Layer spacing, band gap and energy above the bulk across a set of sheets that contain tellurium

For 12 sheets that contain tellurium we list here the layer spacing, band gap and energy above the bulk, which were obtained from calculations with PBE+D4, carried out in CP2K.

| crystal | form | layer spacing (Å) | band gap (eV) | energy above the bulk (J/m²) |
|---|---|---|---|---|
| Bi2Te2Se | 2 layers | 10.017 | 0.546 | 0.42 |
| Bi3SbTe6 | 2 layers | 10.167 | 0.530 | 0.46 |
| Sb2Te2Se | 3 layers | 9.732 | 0.337 | 0.47 |
| BiSbTe3 | 2 layers | 10.108 | 0.420 | 0.43 |
| BiSbTe2Se | 2 layers | 9.928 | 0.460 | 0.44 |
| Bi2TeSe2 | 2 layers | 9.808 | 0.536 | 0.42 |
| Bi4Te2Se3S | 2 layers | 9.764 | 0.416 | 0.38 |
| Bi2Sb2Te3Se3 | 2 layers | 9.901 | 0.287 | 0.44 |
| In2Te3 | 2 layers | 9.466 | 0.000 | 0.54 |
| GaSbTeSe2 | 3 layers | 9.425 | 0.000 | 0.52 |
| Ga2TeSe | 2 layers | 8.392 | 1.046 | 0.33 |
| Bi2SbAsTe5Se | 2 layers | 9.952 | 0.357 | 0.45 |

Comparing the band gap with the energy above the bulk, one finds that a larger band gap goes with a lower energy above the bulk in most of the table. The tendency does not hold everywhere. Compared with Bi4Te2Se3S, Bi3SbTe6 has the larger band gap (0.530 eV against 0.416 eV) but an energy above the bulk that is higher, 0.46 J/m² against 0.38 J/m².